### Minimum optical phonon frequency and Debye temperature for a set of crystals of space group P2/m that contain copper

Using EAM as implemented in LAMMPS, the minimum optical phonon frequency and Debye temperature of 6 crystals of space group P2/m that contain copper were calculated. The results are shown below.

```json
[
  {"crystal": "CoCuAg2", "min. optical phonon at Γ (cm⁻¹)": 62.36, "elastic Debye temperature (K)": 289.3},
  {"crystal": "Co3Cu5", "min. optical phonon at Γ (cm⁻¹)": 84.14, "elastic Debye temperature (K)": 378.1},
  {"crystal": "Co3Ni4Cu", "min. optical phonon at Γ (cm⁻¹)": 133.47, "elastic Debye temperature (K)": 433.5},
  {"crystal": "NiCu2Ag", "min. optical phonon at Γ (cm⁻¹)": 34.99, "elastic Debye temperature (K)": 224.0},
  {"crystal": "Co2CuAg3", "min. optical phonon at Γ (cm⁻¹)": 59.01, "elastic Debye temperature (K)": 221.1},
  {"crystal": "CoCu2Ag", "min. optical phonon at Γ (cm⁻¹)": 50.78, "elastic Debye temperature (K)": 262.0}
]
```

Of all entries, NiCu2Ag has the lowest minimum optical phonon frequency at 34.99 cm⁻¹, and Co3Ni4Cu the highest at 133.47 cm⁻¹. As a rule, though with some exceptions, the crystals with the higher Debye temperatures also have the higher minimum optical phonon frequencies. Not every pair follows the pattern. For NiCu2Ag and Co2CuAg3, the Debye temperatures are 224.0 K and 221.1 K, so NiCu2Ag has the higher Debye temperature, yet the minimum optical phonon frequencies are 34.99 cm⁻¹ and 59.01 cm⁻¹, and the minimum optical phonon frequency of NiCu2Ag is the lower one.